## Computed formation energy and band gap of crystals of space group Cm

This table collects calculated formation energy and band gap for 16 crystals of space group Cm. The method throughout is r2SCAN+D3(BJ), and the program is GPAW 26.7.0.

```json
[
  {"crystal": "GeSnBi4Te8", "formation energy (eV/atom)": -0.22, "band gap (eV)": 0.27},
  {"crystal": "Re4Se5S3", "formation energy (eV/atom)": -0.36, "band gap (eV)": 0.00},
  {"crystal": "BiSb3S6", "formation energy (eV/atom)": -0.37, "band gap (eV)": 1.30},
  {"crystal": "Sn6Se11S", "formation energy (eV/atom)": -0.46, "band gap (eV)": 0.96},
  {"crystal": "Ga6Te4SeS", "formation energy (eV/atom)": -0.51, "band gap (eV)": 1.27},
  {"crystal": "Ga2In2Te2SeS", "formation energy (eV/atom)": -0.54, "band gap (eV)": 0.71},
  {"crystal": "W4TeSe4S3", "formation energy (eV/atom)": -0.69, "band gap (eV)": 0.97},
  {"crystal": "Ga4In2Se3S3", "formation energy (eV/atom)": -0.73, "band gap (eV)": 1.41},
  {"crystal": "AlGa4InSe3S3", "formation energy (eV/atom)": -0.78, "band gap (eV)": 1.58},
  {"crystal": "AlIn7S8", "formation energy (eV/atom)": -0.80, "band gap (eV)": 1.47},
  {"crystal": "WSeS", "formation energy (eV/atom)": -0.82, "band gap (eV)": 1.12},
  {"crystal": "InB7N8", "formation energy (eV/atom)": -0.94, "band gap (eV)": 0.00},
  {"crystal": "NbMoSe2S2", "formation energy (eV/atom)": -1.02, "band gap (eV)": 0.00},
  {"crystal": "Hf2Sn2Se5S3", "formation energy (eV/atom)": -1.09, "band gap (eV)": 0.98},
  {"crystal": "ZrHf2TiSe6S2", "formation energy (eV/atom)": -1.58, "band gap (eV)": 0.21},
  {"crystal": "ZrHfTeSeS2", "formation energy (eV/atom)": -1.58, "band gap (eV)": 0.00}
]
```

The 3 crystals that contain hafnium have a mean formation energy of -1.42 eV/atom. For the others the mean is -0.63 eV/atom. The band gap does not follow the formation energy in any clear way across the crystals listed.